**Calculated density and volume per atom for crystals that contain oxygen**

The values in the table are computed ones: the density and volume per atom of 20 crystals that contain oxygen, from LDA runs in ABINIT 10.8.3. Unlike the other columns, the mean atomic mass needs no calculation. It follows from the formula.

\begin{tabular}{lrrr}
\hline
crystal & mean atomic mass (u) & density (g/cm³) & volume per atom (Å³) \\
\hline
HfO2 (Pnma) & 70.16 & 12.4 & 9.4 \\
HfO2 (P4\_2/nmc) & 70.16 & 11.1 & 10.5 \\
HfO2 (Pca2\_1) & 70.16 & 11.1 & 10.5 \\
HfPbO3 (cubic perovskite) & 86.74 & 10.7 & 13.4 \\
HfO2 (P2\_1/c) & 70.16 & 10.6 & 11.0 \\
BiBrO (P4/nmm) & 101.63 & 8.5 & 19.8 \\
In2O3 (R-3c) & 55.53 & 7.5 & 12.3 \\
WO3 (P4/nmm) & 57.96 & 7.1 & 13.6 \\
SnO2 (rutile) & 50.24 & 7.1 & 11.8 \\
SnO2 (R-3m) & 50.24 & 6.9 & 12.1 \\
SnO (P4/nmm) & 67.35 & 6.8 & 16.4 \\
FeO (R-3m) & 35.92 & 6.6 & 9.1 \\
CuO (C2/c) & 39.77 & 6.4 & 10.3 \\
CuO (P4\_2/mmc) & 39.77 & 6.4 & 10.3 \\
SnO2 (I4\_1/amd) & 50.24 & 6.3 & 13.3 \\
ZrO2 (Pca2\_1) & 41.07 & 6.2 & 10.9 \\
Nb2O5 (C2) & 37.97 & 6.0 & 10.5 \\
TiO (WC type) & 31.93 & 5.8 & 9.2 \\
TiO2 (C2/m) & 26.62 & 4.2 & 10.6 \\
SiO2 (P3\_221) & 20.03 & 2.7 & 12.3 \\
\hline
\end{tabular}

Crystals with a higher mean atomic mass tend to have a higher density as well, though this is not a strict rule. The tendency does not hold for ZrO2 and FeO. The mean atomic mass of ZrO2 is higher, 41.07 u compared with 35.92 u, but its density, 6.2 g/cm³, is lower than that of FeO, 6.6 g/cm³. Although the atoms of ZrO2 are heavier, ZrO2 is the less dense of the two because they take up more room: 10.9 Å³ per atom against 9.1 Å³ for FeO. If we split the table into the 5 crystals that contain hafnium and the rest, the mean density comes out at 11.2 g/cm³ and 6.3 g/cm³ respectively. HfO2 (Pnma) has the highest density in the table, at 12.4 g/cm³, and SiO2 has the lowest density, at 2.7 g/cm³.